### Table: band gap on the k-point mesh and formation energy of crystals that contain oxygen

This table covers 16 crystals that contain oxygen. It shows band gap on the k-point mesh and formation energy. These were computed with PBE+U, using VASP. Gaps under 0.1 eV are given as zero.

```
crystal              gap on the k-point mesh (eV)  formation energy (eV/atom)
Ta2Zn2Co2O9 (P-3c1)                          2.84                      -2.362
Na2Nb4Co2O13 (C2/m)                          1.87                      -2.601
Cr2HgP2O8 (Fddd)                             1.63                      -2.233
Cs4NiO3 (P-1)                                1.63                      -1.226
CoAu2GeO4 (Pc)                               1.36                      -1.067
Cr2InSbO6 (R3)                               1.23                      -2.006
CsNa7Fe2O6 (C2/m)                            1.23                      -1.545
V4CdO8 (C2/m)                                0.91                      -2.271
Ba3Ni2Ge4O14 (C2)                            0.77                      -2.267
CrNiAgO4 (P2_1/m)                            0.69                      -1.238
CaCo2B2O7 (R3c)                              0.32                      -2.271
BaHfNi2O6 (R-3c)                             0.00                      -2.299
V3Mn9O16 (C2)                                0.00                      -2.140
Ca2VCu2O5 (Cmmm)                             0.00                      -2.070
MnFe4O8 (C2/m)                               0.00                      -1.511
MnNiAgO4 (Imma)                              0.00                      -1.235
```

There is no clear link between formation energy and band gap on the k-point mesh in these data. The formation energy ranges from -2.601 eV/atom for Na2Nb4Co2O13 to -1.067 eV/atom for CoAu2GeO4. The formation energy of Cr2HgP2O8 is -2.233 eV/atom. For CaCo2B2O7, it is -2.271 eV/atom, nearly the same. But the band gap on the k-point mesh values are 1.63 eV and 0.32 eV.